**Crystals of space group R-3m: calculated shear modulus, band gap and Poisson's ratio**

This table gives the shear modulus, band gap and Poisson's ratio of 6 crystals of space group R-3m. Every value was computed with r2SCAN+rVV10 using VASP.

\begin{tabular}{lrrr}
\hline
crystal & shear modulus (GPa) & band gap (eV) & Poisson's ratio \\
\hline
As & 30 & 0.0 & 0.220 \\
HfGeN2 & 107 & 0.3 & 0.249 \\
GaInN2 & 112 & 1.1 & 0.275 \\
ScGaN2 & 117 & 1.8 & 0.282 \\
SnPbI4 & 7 & 2.2 & 0.287 \\
InAgO2 & 29 & 0.7 & 0.396 \\
\hline
\end{tabular}

Values of band gap range from 0.0 eV for As up to 2.2 eV for SnPbI4. Across the table, Poisson's ratio mostly increases along with band gap, so a larger band gap tends to mean a higher Poisson's ratio. ScGaN2 and InAgO2 run against this tendency: ScGaN2 has the larger band gap of the two (1.8 eV against 0.7 eV), yet its Poisson's ratio is lower (0.282 against 0.396).